# A table of crystals that contain phosphorus with their minimum direct gap and effective hole mass

We calculated the minimum direct gap and effective hole mass for 10 crystals that contain phosphorus with WC in SIESTA. The results are given in the table. We took the crystal structures as previously relaxed with r2SCAN. Only the mean atomic mass was independent of the calculations, being fixed by the formula of each crystal.

```
crystal,structure,mean atomic mass (u),minimum direct gap (eV),hole mass (mₑ)
Al2Ga3InP6,Cm,46.98,1.30,0.31
AlGa2P3,Cm,43.23,1.48,0.31
B3As2P,Imm2,35.54,1.86,0.26
Al2In4As5P,P3m1,76.57,0.33,0.09
Al2GaIn2P5,R3m,50.82,1.15,0.25
Ga5As3P2,Imm2,63.53,1.00,0.15
AlIn4P5,I-4m2,64.11,1.00,0.17
ZnIn4P4S,R3m,68.06,0.58,0.16
Sr3P4,Fdd2,55.25,0.98,1.15
Al3Ga3AsP5,P3m1,43.33,1.42,0.33
```

Of all entries, Sr3P4 had the largest effective hole mass (1.15 mₑ) and Al2In4As5P the smallest effective hole mass (0.09 mₑ). Crystals with a higher mean atomic mass mostly had a smaller effective hole mass, though the tendency was not strict. One exception was Sr3P4. Its mean atomic mass of 55.25 u was higher than the 35.54 u of B3As2P, but its effective hole mass of 1.15 mₑ was larger than the 0.26 mₑ of B3As2P.